Table of elastic constant C33, elastic constant C13 and mean nearest-neighbour distance for crystals that contain phosphorus

Each of the 10 crystals that contain phosphorus in the table has its elastic constant C33, elastic constant C13 and mean nearest-neighbour distance listed, as calculated with SevenNet-0 in SevenNet 0.13.0.

```
crystal     structure  C33 (GPa)  C13 (GPa)  mean nearest-neighbour distance (Å)
Al5AsP2N2         R3m      235.9       75.9                               2.1180
Ga5SbP2N2         R3m       89.1       45.9                               2.1704
Hf2PC           P-3m1      294.2      129.1                               2.4071
ZnInNiP          P3m1       64.5       45.1                               2.4094
Al5As3P2          R3m      133.5       47.2                               2.4159
Al3Ga2As4P        R3m      118.8       40.7                               2.4484
CaMnIrP2        I-4m2      175.6       90.6                               2.4885
AlTlAsP          P3m1       93.7       42.3                               2.5087
In6AsP5            R3       86.4       34.8                               2.5795
In3Sb2P        I4/mmm       23.1       33.4                               2.8166
```

For the mean nearest-neighbour distance, the two ends of the table are Al5AsP2N2 at 2.1180 Å and In3Sb2P at 2.8166 Å. In most pairs, the crystal with the larger mean nearest-neighbour distance has the lower elastic constant C13. The tendency does not hold for CaMnIrP2 and Ga5SbP2N2. The mean nearest-neighbour distance of CaMnIrP2 is larger, at 2.4885 Å against 2.1704 Å, but its elastic constant C13 is higher: 90.6 GPa against 45.9 GPa. The mean nearest-neighbour distance hardly differs between Hf2PC and Al5As3P2, at 2.4071 Å and 2.4159 Å, while the elastic constant C13 is 129.1 GPa for Hf2PC and 47.2 GPa for Al5As3P2.